### Results for point defects in crystals that contain tantalum: defect formation energy and maximum shift of a host atom

The table lists the defect formation energy and maximum shift of a host atom of 16 point defects in crystals that contain tantalum, as calculated with SevenNet-l3i5 in SevenNet.

```
crystal,crystal structure,defect,defect formation energy (eV),max. shift of a host atom (Å)
HfTa4C5,C2/m,"N interstitial, cell of 31 atoms",3.233,0.35
Ba2LaTaO6,R-3,"O vacancy, cell of 29 atoms",6.170,0.34
HfTi2TaSi8,Pm,"Ti-on-Si antisite (site 6 of 8), cell of 24 atoms",0.582,0.30
TiTaNbC3,Pm,"O interstitial, cell of 25 atoms",2.340,0.24
TaSi3C4,P3m1,"Ta-on-Si antisite (site 1 of 3), cell of 32 atoms",1.466,0.18
TaNb5AsP5,Cm,"As-on-Nb antisite (site 5 of 5), cell of 36 atoms",3.730,0.16
TaWN2,Imm2,"W vacancy, cell of 31 atoms",-0.677,0.11
TaWSe4,–,"Se vacancy (next to 1 Ta and 2 W), sheet, cell of 35 atoms",2.042,0.11
ZrTa2C3,I4/mmm,"Zr vacancy, cell of 29 atoms",5.776,0.07
TaNbCN,Pmm2,"C vacancy (next to 2 Nb and 4 Ta), cell of 31 atoms",1.098,0.07
TaW,CsCl type,"W vacancy, cell of 31 atoms",2.495,0.07
K2TaNbO6,Fm-3m,"K vacancy, cell of 29 atoms",3.978,0.05
TaNbN2,Pm,"N vacancy (site 3 of 6), cell of 23 atoms",3.714,0.05
TiTaSi4,F222,"Ta-on-Ti antisite, cell of 36 atoms",0.301,0.03
TaNbAl6,P4/mmm,"Al-on-Ta antisite, cell of 32 atoms",1.767,0.02
Ta4Nb4CN3,P3m1,"C-on-N antisite (site 3 of 3), cell of 48 atoms",0.813,0.01
```

In this set of crystals, the defect formation energy does not follow the maximum shift of a host atom in any recognizable way. The 3 crystals that contain silicon have a mean defect formation energy of 0.783 eV, while the others have a mean of 2.806 eV. Among these crystals, the defect formation energy of the O vacancy in Ba2LaTaO6 is the highest, at 6.170 eV. That of the W vacancy in TaWN2 is the lowest, at -0.677 eV. Each defect is taken to be neutral, and its energy is referred to the pure elements as the source and sink of atoms.